### Crystals of space group P4/mmm: transverse speed of sound, lattice parameter a, longitudinal speed of sound and shear modulus

The transverse speed of sound, lattice parameter a, longitudinal speed of sound and shear modulus in the following table were computed in UPET with PET-MAD-S 1.6+D3(BJ), for 8 crystals of space group P4/mmm.

```
crystal    transverse speed of sound (km/s)  a (Å)  longitudinal speed of sound (km/s)  shear modulus (GPa)
ScAl2F9                                 4.7   3.78                                 8.4                   61
NaAgCl2                                 1.9   3.92                                 3.9                   13
Li6SbAs                                 3.2   4.40                                 5.0                   33
SrCa2SbN                                3.4   4.85                                 5.4                   48
SrCa2AsN                                3.6   4.74                                 5.8                   49
CsKF2                                   1.4   4.04                                 3.1                    8
Al2InF9                                 4.0   3.85                                 7.5                   53
Ba2ZrSnO6                               3.9   4.17                                 6.6                  104
```

The lowest shear modulus belongs to CsKF2, at 8 GPa. The highest belongs to Ba2ZrSnO6, at 104 GPa. There is a general tendency for the shear modulus and the longitudinal speed of sound to rise together, though not in every case. Ba2ZrSnO6 and ScAl2F9 go against this. The shear modulus of Ba2ZrSnO6 is higher (104 GPa against 61 GPa), but its longitudinal speed of sound is lower than that of ScAl2F9 (6.6 km/s against 8.4 km/s).